Data on Debye temperature and lattice parameter a for crystals of the Cu3Au type

Using SIESTA 5.4.2 at the WC level, we calculated the Debye temperature and lattice parameter a of 11 crystals of the Cu3Au type. The table summarizes the results. The column of mean atomic mass is derived from the formula alone.

| crystal | mean atomic mass (u) | elastic Debye temperature (K) | a (Å) |
|---|---|---|---|
| NiAu3 | 162.40 | 186 | 3.962 |
| Ag3Au | 130.15 | 218 | 4.063 |
| PdPt3 | 172.91 | 249 | 3.910 |
| ZnAg3 | 97.25 | 250 | 4.008 |
| InPt3 | 175.01 | 263 | 4.009 |
| Pd3Pt | 128.59 | 276 | 3.891 |
| Li3Cu | 21.09 | 317 | 3.884 |
| Pt3Ru | 171.58 | 337 | 3.887 |
| Pd3Ru | 105.08 | 388 | 3.853 |
| Ni3Pd | 70.62 | 451 | 3.590 |
| Ni3Ru | 69.29 | 471 | 3.551 |

The Debye temperature spans from 186 K for NiAu3 to 471 K for Ni3Ru. A larger lattice parameter a mostly goes with a lower Debye temperature. Compared with NiAu3, InPt3 has a larger lattice parameter a, 4.009 Å against 3.962 Å, and nevertheless a higher Debye temperature, 263 K against 186 K. A mean Debye temperature of 399 K is found for the 3 crystals that contain ruthenium, against 276 K for all others.